**Density of states near the Fermi level and work function in a set of films that contain titanium**

What follows is a table of density of states near the Fermi level and work function for 11 films that contain titanium, computed with revPBE in SIESTA 5.4.2. For the structures themselves, a prior relaxation with PBEsol was used.

| crystal | crystal structure | film | DOS within 0.2 eV of the Fermi level (states/eV per atom) | work function (eV) |
|---|---|---|---|---|
| YTiGe(100) | P4/nmm | 10.0 Å | 1.3 | 2.9 |
| Hf3TiN2(010) | Amm2 | 15.0 Å | 0.7 | 3.0 |
| TiB(001) | Pnma | 6.8 Å | 0.8 | 3.1 |
| Ti2VC2N(110) | I4mm | 4.2 Å | 0.5 | 3.2 |
| TiTaC2(110) | P4/mmm | 10.9 Å | 0.3 | 3.3 |
| Ti3CN2(10-10) | P-3m1 | 10.4 Å | 0.4 | 3.4 |
| TiV3Al2C2(11-20) | P3m1 | 4.4 Å | 0.5 | 3.5 |
| TiSiGe(001) | C2/c | 8.6 Å | 0.8 | 3.5 |
| TiNbO4(100) | I-4m2 | 3.9 Å | 0.4 | 3.6 |
| TiGa(110) | P4/mmm | 9.8 Å | 0.8 | 3.6 |
| Ti3In(0001) | P6_3/mmc | 9.5 Å | 1.6 | 3.7 |

For these crystals, knowing the work function tells you little about the density of states near the Fermi level. The largest work function in the table belongs to Ti3In(0001) at 3.7 eV, and the smallest to YTiGe(100) at 2.9 eV.